The table below lists the electron affinity and band gap of 11 films that contain oxygen, calculated with PBEsol in CP2K. Prior to these calculations, the structures had been relaxed with r2SCAN.

| crystal | crystal structure | film | electron affinity (eV) | band gap (eV) |
|---|---|---|---|---|
| KClO3(010) | P2_1/m | 5.6 Å | 1.3 | 5.55 |
| LiBO2(010) | P2_1/c | 8.7 Å | 1.1 | 5.33 |
| ZnSi2SnO6(001) | C2/c | 5.1 Å | 2.8 | 3.99 |
| NbAlO4(001) | C2/m | 18.5 Å | 3.8 | 3.17 |
| Hf2N2O(001) | C2/c | 7.2 Å | 4.1 | 3.07 |
| BaO2(001) | I4/mmm | 13.5 Å | 2.2 | 2.17 |
| LiSbO3(11-20) | R-3 | 10.4 Å | 5.3 | 2.15 |
| InGaZnO4(11-20) | R3m | 6.6 Å | 4.8 | 1.52 |
| Sr2HfSiO6(110) | Fm-3m | 10.9 Å | 3.9 | 1.42 |
| In2O3(100) | C2/m | 5.8 Å | 5.7 | 0.73 |
| Bi2TeO2(101) | I4/mmm | 11.4 Å | 3.4 | 0.55 |

The crystals In2O3(100) and LiBO2(010) mark the two ends of the range in electron affinity, with 5.7 eV and 1.1 eV, respectively. Ordering the crystals by electron affinity shows that the band gap mostly runs the other way. Those with a larger electron affinity usually have a smaller band gap. A counterexample is provided by LiSbO3(11-20) and Bi2TeO2(101). The former has the larger electron affinity, 5.3 eV as opposed to 3.4 eV, but the larger band gap, 2.15 eV as opposed to 0.55 eV.